## Crystals with the half-Heusler structure: elastic constant C11, elastic constant C44 and transverse speed of sound

Below are the elastic constant C11, elastic constant C44 and transverse speed of sound of 10 crystals with the half-Heusler structure, each calculated with MACE-MPA-0 using MACE.

| crystal | C11 (GPa) | C44 (GPa) | transverse speed of sound (km/s) |
|---|---|---|---|
| ZrCoAs | 309 | 86.2 | 3.4 |
| NbCoGe | 293 | 82.5 | 3.2 |
| ScNiSb | 208 | 66.4 | 3.2 |
| VRuSi | 256 | 59.1 | 3.0 |
| ScPtSb | 169 | 56.9 | 2.3 |
| ScPdSb | 128 | 45.8 | 2.2 |
| TiFeP | 248 | 44.1 | 2.8 |
| YPdBi | 124 | 27.8 | 1.9 |
| NbPtSi | 214 | 17.1 | 1.4 |
| YPdSn | 103 | 13.3 | 1.6 |

Crystals with a higher elastic constant C44 mostly have a higher transverse speed of sound as well, though not in every case. I note an exception in ScPtSb and TiFeP. The elastic constant C44 is 56.9 GPa for ScPtSb and 44.1 GPa for TiFeP, and the transverse speed of sound is 2.3 km/s and 2.8 km/s, so the transverse speed of sound of ScPtSb is lower.

Replacing one element by the next in its group does not move the transverse speed of sound in a single direction: ScNiSb 3.2 km/s, ScPdSb 2.2 km/s, ScPtSb 2.3 km/s. For the 3 entries that contain palladium, the mean transverse speed of sound comes to 1.9 km/s. For the others it is 2.8 km/s. The transverse speed of sound is highest for ZrCoAs and lowest for NbPtSi, at 3.4 km/s and 1.4 km/s respectively.